This page gives calculated elastic constant C33 and elastic constant C12 for 14 crystals of space group P4/mmm. The calculations were done in UPET at the PET-OMat-S level. The mean atomic mass in the table comes straight from the formula, not from the calculations.

```
crystal,C33 (GPa),C12 (GPa),mean atomic mass (u)
Nb5WSi4,287,168.67,76
LaTi2BiO6,267,123.75,54
Zn2CrAu,161,90.92,95
Mn3Fe4Pt,174,132.53,73
HfTaC2,598,181.93,96
NbGaCo2,249,139.48,70
Ir2SiGe,392,103.44,121
ZnFe2Co,206,121.44,59
Ti4Co4NiRu,280,157.01,59
TaVP2,372,192.58,73
Fe5Pd3Rh2,230,35.36,80
Zr2Fe4SnC,242,156.88,67
Ta6PdPt,250,158.09,173
HgPbBi2,66,51.53,206
```

In terms of elastic constant C33, HgPbBi2 sits at the low end with 66 GPa and HfTaC2 at the high end with 598 GPa. There is a rough trend that the elastic constant C33 is higher where the elastic constant C12 is higher.

The trend breaks for Zr2Fe4SnC and Ir2SiGe. Zr2Fe4SnC has an elastic constant C12 of 156.88 GPa and Ir2SiGe one of 103.44 GPa, yet the elastic constant C33 is 242 GPa for Zr2Fe4SnC and 392 GPa for Ir2SiGe, so lower for Zr2Fe4SnC. If we split the table, the 3 crystals that contain tantalum average 407 GPa in elastic constant C33, and the remaining ones 232 GPa.